### Effective electron mass and band gap of crystals that contain selenium

For 9 crystals that contain selenium, LDA calculations in GPAW yield the effective electron mass and band gap shown in the table. These calculations use structures previously relaxed with PBEsol.

| crystal | structure | electron mass (mₑ) | band gap (eV) |
|---|---|---|---|
| Be3Cd3SeS5 | P3m1 | 0.2 | 1.473 |
| MgZnSe2 | Cm | 0.1 | 1.639 |
| BaCuSeF | P4/nmm | 0.4 | 1.330 |
| Pb2SeS | P-3m1 | 0.2 | 1.018 |
| Zn3Cd3SeS5 | P3m1 | 0.1 | 1.047 |
| CaSe | P6_3/mmc | 0.5 | 2.253 |
| Na2SnSe3 | P-1 | 0.2 | 0.920 |
| Ga2HgSe2 | C2/m | 0.1 | 0.910 |
| KLiNb2Se4 | P-3m1 | 0.8 | 0.591 |

At 2.253 eV, the band gap of CaSe is the largest in the set. KLiNb2Se4 has the smallest, 0.591 eV. Across the table, the band gap and the effective electron mass vary without a clear connection.